## Calculated minimum direct gaps of crystals of space group F-43m

For 10 crystals of space group F-43m we ran r2SCAN calculations in VASP. The table shows the resulting minimum direct gaps. Structure relaxation was done beforehand, using PBEsol. The mean atomic mass does not come out of the calculations but follows from the chemical formula.

```
crystal	minimum direct gap (eV)	mean atomic mass (u)
CsRbInAgBr6	0.55	92.0
TaPbSbO6	3.35	67.3
TaCdSbO6	0.82	56.8
ZnIn4CdO8	1.79	54.6
KCaNbPbO6	2.18	47.5
ZnGa4CdO8	2.65	41.8
BaSO4	5.06	38.9
KCaNbSnO6	3.92	38.7
ZnAl4CdO8	3.90	29.6
MgSc4ZnO8	4.25	28.4
```

On the whole, a higher mean atomic mass goes with a smaller minimum direct gap in this table. Expect some exceptions. An example that breaks the pattern: TaPbSbO6 (mean atomic mass 67.3 u, minimum direct gap 3.35 eV) and ZnIn4CdO8 (mean atomic mass 54.6 u, minimum direct gap 1.79 eV). Although the mean atomic mass of TaPbSbO6 is higher, its minimum direct gap is larger. Here is a clean group trend in minimum direct gap, decreasing at every step: ZnAl4CdO8 3.90 eV, ZnGa4CdO8 2.65 eV, ZnIn4CdO8 1.79 eV. The minimum direct gap ranges from 0.55 eV for CsRbInAgBr6 up to 5.06 eV for BaSO4.